Computed values for films with (110) faces: ionisation energy, mean nearest-neighbour distance, electron affinity and minimum direct gap

The ionisation energy, mean nearest-neighbour distance, electron affinity and minimum direct gap of 10 films with (110) faces are shown below. They were computed with GPAW at the LDA level.

\begin{tabular}{lrrrrrr}
\hline
crystal & crystal structure & film & ionisation energy (eV) & mean nearest-neighbour distance (Å) & electron affinity (eV) & minimum direct gap (eV) \\
\hline
SrF2(110) & fluorite & 6.0 Å & 6.578 & 2.398 & 1.114 & 5.46 \\
CsCl(110) & CsCl type & 16.8 Å & 5.672 & 3.414 & 1.089 & 4.58 \\
SiO2(110) & I-4 & 6.2 Å & 8.166 & 1.584 & 4.699 & 3.50 \\
Ga2S3(110) & Imm2 & 13.7 Å & 6.572 & 2.231 & 4.428 & 2.30 \\
BaS(110) & rock salt & 8.9 Å & 4.083 & 2.987 & 2.142 & 2.04 \\
ZnTe(110) & zinc blende & 12.7 Å & 5.261 & 2.557 & 3.571 & 1.69 \\
GaAs(110) & – & 8 Å, As at the surface & 5.240 & 2.427 & 4.242 & 1.24 \\
BP(110) & – & 8 Å, P at the surface & 5.822 & 1.907 & 5.447 & 1.00 \\
InCuTe2(110) & I-42d & 6.5 Å & 4.976 & 2.537 & 4.812 & 0.63 \\
AlAs(110) & zinc blende & 6.0 Å & 5.546 & 2.427 & 5.282 & 0.53 \\
\hline
\end{tabular}

Most crystals with a larger electron affinity show a smaller minimum direct gap. SiO2(110) goes against this tendency when set beside ZnTe(110). Its electron affinity is larger (4.699 eV against 3.571 eV). Its minimum direct gap is larger (3.50 eV against 1.69 eV). SrF2(110) has the largest minimum direct gap in the table (5.46 eV). The smallest belongs to AlAs(110) (0.53 eV).